**Crystals of four elements: lattice thermal conductivity at 300 K and Poisson's ratio**

We ran PET-MAD-S 1.6 calculations in UPET on 20 crystals of four elements, and what you see in the table are the resulting lattice thermal conductivity at 300 K and Poisson's ratio. Calculations of this kind do not show whether all of these crystals can be made, and some of them exist only on paper.

\begin{tabular}{lrr}
\hline
crystal & lattice thermal conductivity at 300 K (W/(m K)) & Poisson's ratio \\
\hline
Ga4SbAsP2 (Pmm2) & 26 & 0.24 \\
AlIn4As2P3 (R3m) & 20 & 0.30 \\
GaB2SbAs2 (P3m1) & 53 & 0.21 \\
Rb2Mg2SbP (P4mm) & 3 & 0.21 \\
Al2GaIn2Sb5 (R3m) & 14 & 0.28 \\
Al3GaInSb5 (R3m) & 17 & 0.28 \\
Al2GaInSb4 (P3m1) & 15 & 0.27 \\
ZnBeTeSe (P3m1) & 20 & 0.27 \\
Zn3Hg3Se2S4 (P3m1) & 1 & 0.35 \\
AlGa5As2P4 (P3m1) & 28 & 0.24 \\
MgCdSeS (Pmm2) & 10 & 0.35 \\
In5SbAsP3 (R3m) & 12 & 0.30 \\
Tl2CuAgTe4 (I-4) & 3 & 0.36 \\
ZnHgSeS (R3m) & 2 & 0.34 \\
In6SbAs3P2 (P3m1) & 11 & 0.30 \\
Al3GaInN5 (R3m) & 80 & 0.27 \\
CdHgSeS (Pmm2) & 1 & 0.38 \\
In7Sb2As4P (R3m) & 10 & 0.30 \\
Al2GaSbP2 (P3m1) & 30 & 0.26 \\
Al3Ga3AsP5 (P3m1) & 44 & 0.25 \\
\hline
\end{tabular}

For the lattice thermal conductivity at 300 K, the 9 crystals that contain gallium give a mean of 34 W/(m K), and all the others a mean of 8 W/(m K). Now compare Poisson's ratio with lattice thermal conductivity at 300 K: crystals with a higher Poisson's ratio mostly have a lower lattice thermal conductivity at 300 K. Against the trend, AlIn4As2P3 has a higher Poisson's ratio than Rb2Mg2SbP, 0.30 against 0.21, and a lattice thermal conductivity at 300 K that is higher, 20 W/(m K) against 3 W/(m K). Going by the trend, Al3GaInN5 has the higher Poisson's ratio, 0.27 against 0.24 for Ga4SbAsP2, so one would expect the usual ordering in lattice thermal conductivity at 300 K. It does not hold here either, since 80 W/(m K) for Al3GaInN5 is higher than 26 W/(m K) for Ga4SbAsP2.